**Calculated distance to the site's neighbours, change in volume per atom and density of states near the Fermi level for point defects in crystals that contain selenium**

This table holds calculated distance to the site's neighbours, change in volume per atom and density of states near the Fermi level for 9 point defects in crystals that contain selenium. The method is r2SCAN+rVV10, and the program is VASP.

```
crystal,crystal structure,defect,mean distance to neighbours (Å),change in volume (%),DOS within 0.4 eV of the Fermi level (states/eV per atom)
Cd2TeSe,P4/nmm,6.25% Ga,2.924,-0.45,0.167
Pd2Te2SeS,Pm,"I-doped, cell of 24 atoms",2.760,3.19,0.428
ZrWTeSe3,P-3m1,25% In,2.730,-0.06,0.265
ReMoSeS3,Pm,16.7% Cl,2.720,1.89,0.406
HfTaSe4,P-3m1,"Nb-doped, cell of 24 atoms",2.634,0.03,0.329
WSnSe2S2,P3m1,"V-doped, cell of 24 atoms",2.488,-0.96,0.199
NbW3Se8,Pmm2,6.25% P,2.408,-0.91,0.381
PtSeS,P3m1,8.33% P,2.384,-2.44,0.143
SiPbSe3,R3m,25% Ga,2.287,-1.54,0.124
```

Crystals with a larger distance to the site's neighbours mostly have a larger change in volume per atom too. ReMoSeS3 with 16.7% Cl and Cd2TeSe with 6.25% Ga are one counterexample. The distance to the site's neighbours of Cd2TeSe with 6.25% Ga (2.924 Å) is larger than that of ReMoSeS3 with 16.7% Cl (2.720 Å), but the change in volume per atom of Cd2TeSe with 6.25% Ga (-0.45 %) is smaller than that of ReMoSeS3 with 16.7% Cl (1.89 %).